# Results for hafnium vacancies: outward shift of the neighbours, gap between filled and empty levels, maximum shift of a host atom and defect formation energy

Entries: 6 hafnium vacancies. Columns: outward shift of the neighbours, gap between filled and empty levels, maximum shift of a host atom and defect formation energy, as calculated with rev-vdW-DF2 in VASP.

```
crystal     crystal structure                                               defect  mean outward shift of neighbours (Å)  gap between filled and empty levels (eV)  max. shift of a host atom (Å)  defect formation energy (eV)
HfTiS4                  P-3m1                         Hf vacancy, cell of 23 atoms                                 0.228                                      0.58                           1.26                          7.44
ZrHf3Se5S3                 Cm           Hf vacancy (site 2 of 3), cell of 23 atoms                                 0.200                                      0.47                           1.25                          6.29
Hf2Se3S                  P3m1  Hf vacancy (next to 3 S and 3 Se), cell of 23 atoms                                 0.192                                      0.42                           1.10                          6.43
HfSnS4                   P3m1                         Hf vacancy, cell of 23 atoms                                 0.051                                      1.13                           0.97                          6.87
HfSeS                    P3m1           Hf vacancy (site 5 of 5), cell of 44 atoms                                −0.229                                      0.19                           0.90                          7.26
ZrHf2Se3S3               P3m1           Hf vacancy (next to 6 S), cell of 35 atoms                                 0.009                                      0.00                           0.10                          8.64
```

In most cases a larger maximum shift of a host atom comes with a larger outward shift of the neighbours. The comparison between the Hf vacancy in HfSeS and the Hf vacancy in ZrHf2Se3S3 breaks the pattern. The maximum shift of a host atom is 0.90 Å for the Hf vacancy in HfSeS and 0.10 Å for the Hf vacancy in ZrHf2Se3S3, but the outward shift of the neighbours of the Hf vacancy in HfSeS, −0.229 Å, is smaller than the 0.009 Å found for the Hf vacancy in ZrHf2Se3S3.

All defects are taken as neutral. Energies refer to exchange of atoms with the pure elements.